**Calculated mean nearest-neighbour distance, density and band gap of crystals that contain cadmium**

For 9 crystals that contain cadmium we computed the mean nearest-neighbour distance, density and band gap at the PBEsol level in SIESTA 5.4.2. The results are given in the following table.

\begin{tabular}{lrrr}
\hline
crystal & mean nearest-neighbour distance (Å) & density (g/cm³) & band gap (eV) \\
\hline
Mg3CdO4 (P-43m) & 2.020 & 3.963 & 2.0 \\
CsCdBr3 (cubic perovskite) & 2.948 & 4.989 & 0.7 \\
Zn3CdSe4 (Pmm2) & 2.484 & 5.351 & 1.1 \\
Cd3GeS4 (R3m) & 2.604 & 5.615 & 0.0 \\
CdSiN2 (R3m) & 1.840 & 5.717 & 0.0 \\
BeCdO2 (Pmn2\_1) & 1.795 & 6.175 & 0.9 \\
MgCd2O3 (P-3m1) & 2.251 & 6.922 & 0.6 \\
CdO (P6\_3/mmc) & 2.225 & 7.061 & 0.0 \\
LaCd4 (I4/mmm) & 2.897 & 8.002 & 0.0 \\
\hline
\end{tabular}

On the whole, the density goes down as the band gap goes up: where the band gap is larger, the density is mostly lower. One exception is MgCd2O3 compared with Cd3GeS4: MgCd2O3 has the larger band gap of the two (0.6 eV against 0.0 eV), yet its density is higher (6.922 g/cm³ against 5.615 g/cm³). Of all the crystals listed, LaCd4 has the highest density at 8.002 g/cm³, while Mg3CdO4 has the lowest at 3.963 g/cm³.